This exercise uses 18 crystals that contain hafnium. Their effective electron mass and band gap come from calculations with LDA in VASP. Before these calculations, the structures had been relaxed with PBE. Unlike the other values, the mean atomic mass follows directly from the formula.

| crystal | structure | electron mass (mₑ) | mean atomic mass (u) | band gap (eV) |
|---|---|---|---|---|
| HfSiN2O | Cm | 1.0 | 50 | 2.92 |
| ZrHfSn2O8 | Cmm2 | 0.4 | 53 | 2.36 |
| ZrHfSi2O8 | P2 | 1.6 | 38 | 3.55 |
| HfAl2PbO6 | R32 | 0.9 | 54 | 2.26 |
| BaSrHf2O6 | P4/mmm | 0.5 | 68 | 3.44 |
| SrHfAl2O6 | R32 | 0.6 | 42 | 3.51 |
| ZrHfSn2O8 | Pmmm | 0.3 | 53 | 1.66 |
| HfS2O6 | Pa-3 | 1.1 | 38 | 3.86 |
| MgHfO3 | P4/mbm | 0.3 | 50 | 1.93 |
| BaSr2Hf4PbO12 | I4/mmm | 0.8 | 71 | 3.32 |
| ZrHfGe2O8 | Cmm2 | 0.5 | 45 | 2.18 |
| ZrHfTi2O8 | P2 | 0.7 | 41 | 2.67 |
| MgHfAl2O6 | R32 | 0.5 | 35 | 3.57 |
| HfPbO3 | P4/mbm | 0.3 | 87 | 2.12 |
| Hf3N4 | Fd-3m | 0.3 | 84 | 0.78 |
| HfSi2GeO8 | I-4m2 | 0.4 | 36 | 1.23 |
| ZrHfSi2O8 | Cmm2 | 1.8 | 38 | 2.73 |
| HfGeO4 | Pmmn | 0.3 | 53 | 1.60 |

Sort the crystals by effective electron mass. The band gap then mostly grows as well. So a larger effective electron mass tends to mean a larger band gap. ZrHfSi2O8 (Cmm2) has a larger effective electron mass than MgHfAl2O6 (1.8 mₑ against 0.5 mₑ). Yet its band gap is smaller: 2.73 eV against 3.57 eV. HfAl2PbO6 and BaSrHf2O6 give a second exception. HfAl2PbO6 has the larger effective electron mass, 0.9 mₑ against 0.5 mₑ. Yet its band gap is smaller, at 2.26 eV against 3.44 eV for BaSrHf2O6. Take the 3 crystals that contain strontium. Their band gap is 3.42 eV on average. The remaining crystals average 2.36 eV. The band gaps here come from LDA. These are usually smaller than measured band gaps.